### Calculated density of states near the Fermi level and work function of films that contain scandium

Using Quantum ESPRESSO at the LDA level, we obtained the density of states near the Fermi level and work function of 6 films that contain scandium, as listed below. Structural relaxation had been carried out beforehand with PBE.

| crystal | crystal structure | film | DOS within 0.2 eV of the Fermi level (states/eV per atom) | work function (eV) |
|---|---|---|---|---|
| ScNbB2(100) | Pmn2_1 | 9.5 Å | 0.60 | 3.80 |
| ScAg(110) | CsCl type | 14.6 Å | 1.06 | 3.87 |
| Sc2Al(11-20) | – | 7 Å, Sc at the surface | 1.38 | 3.99 |
| YScP2(001) | – | 11 Å, Y at the surface | 0.14 | 4.17 |
| Sc4Zr2Al3(11-20) | – | 7 Å, Zr at the surface | 1.51 | 4.24 |
| ScP(001) | – | 11 Å, Sc at the surface | 0.14 | 4.64 |

For these crystals, knowing the density of states near the Fermi level gives little indication of the work function.